Here we have calculated the mean nearest-neighbour distance and formation energy for 13 crystals that contain tin, using SevenNet-l3i5+D3(BJ) as the method and SevenNet 0.13.0 as the program, and collected the results in a table. The mean atomic mass in the table is not a result of the calculations. It follows directly from the chemical formula.

| crystal | structure | mean atomic mass (u) | mean nearest-neighbour distance (Å) | formation energy (eV/atom) |
|---|---|---|---|---|
| ZnSnO2 | P4mm | 54.02 | 2.08 | -1.1729 |
| MgSn5O6 | Pmm2 | 59.49 | 2.15 | -1.5098 |
| SnS2 | CdI2 type | 60.94 | 2.58 | -0.5410 |
| CaSnO3 | cubic perovskite | 41.36 | 2.19 | -2.1828 |
| ZnSnO2 | Pmm2 | 54.02 | 2.07 | -1.1795 |
| SnSe2 | CdI2 type | 92.22 | 2.73 | -0.3749 |
| Si2GeSnO8 | C2 | 31.29 | 1.68 | -2.1085 |
| HfSnO4 | P-4m2 | 60.20 | 2.04 | -2.5940 |
| TiSn3O8 | Immm | 44.33 | 2.01 | -2.0582 |
| Si3SnO8 | Pmm2 | 27.58 | 1.81 | -2.3422 |
| SnC3O8 | C2 | 23.56 | 1.43 | -1.0343 |
| Si2GeSn3N8 | Cm | 42.64 | 1.92 | -0.2335 |
| MgSnO2 | Pmm2 | 43.75 | 2.05 | -1.8069 |

If we sort the table by mean nearest-neighbour distance, SnSe2 comes out on top with 2.73 Å, and SnC3O8 sits at the bottom with 1.43 Å. The mean atomic mass and the mean nearest-neighbour distance generally go up together here: where the mean atomic mass is higher, the mean nearest-neighbour distance is usually larger too. An exception can be found in HfSnO4 and CaSnO3. With 60.20 u, HfSnO4 has a higher mean atomic mass than CaSnO3 with 41.36 u, yet its mean nearest-neighbour distance (2.04 Å) is smaller than the mean nearest-neighbour distance of CaSnO3 (2.19 Å). A similar mean atomic mass does not guarantee a similar mean nearest-neighbour distance, as SnS2 and HfSnO4 show. With 60.94 u and 60.20 u, their mean atomic mass hardly differs, but the mean nearest-neighbour distance is 2.58 Å and 2.04 Å respectively.